Here are 14 crystals that contain ruthenium, each with its basal-plane Drude plasma energy and transverse speed of sound as calculated with PBEsol in the unnamed plane-wave code.

```
crystal    structure  basal-plane Drude plasma energy (eV)  transverse speed of sound (km/s)
NbGaRhRu        P4mm                                 4.971                              2.72
TiTaRhRu        P4mm                                 5.172                              2.69
Ti2AlRu         P3m1                                 4.113                              3.02
AlGaRu2       P4/mmm                                 7.374                              3.45
NbCuRhRu        P4mm                                 4.314                              2.90
TaCuRhRu        P4mm                                 4.152                              2.73
HfTaNbRu3       P4mm                                 4.389                              2.46
ZrTaNbRu3       P4mm                                 4.728                              2.48
ZrRu2Si2      I4/mmm                                 4.428                              3.33
TaAlCoRu        P4mm                                 4.282                              2.92
Nb2RuMo       P4/mmm                                 4.483                              3.13
NiIrRu2         P3m1                                 7.001                              3.25
Ta3GaRu2      P4/mmm                                 4.759                              2.29
Ta2AlRu3      P4/mmm                                 4.777                              2.62
```

The transverse speed of sound is highest for AlGaRu2 (3.45 km/s) and lowest for Ta3GaRu2 (2.29 km/s). Sorting by basal-plane Drude plasma energy leaves the transverse speed of sound scattered without a visible pattern. Averaged over the 7 crystals that contain tantalum, the transverse speed of sound is 2.60 km/s. For the others it is 3.11 km/s. HfTaNbRu3 and ZrRu2Si2 are almost level in basal-plane Drude plasma energy, at 4.389 eV and 4.428 eV. In transverse speed of sound they are well apart, at 2.46 km/s and 3.33 km/s.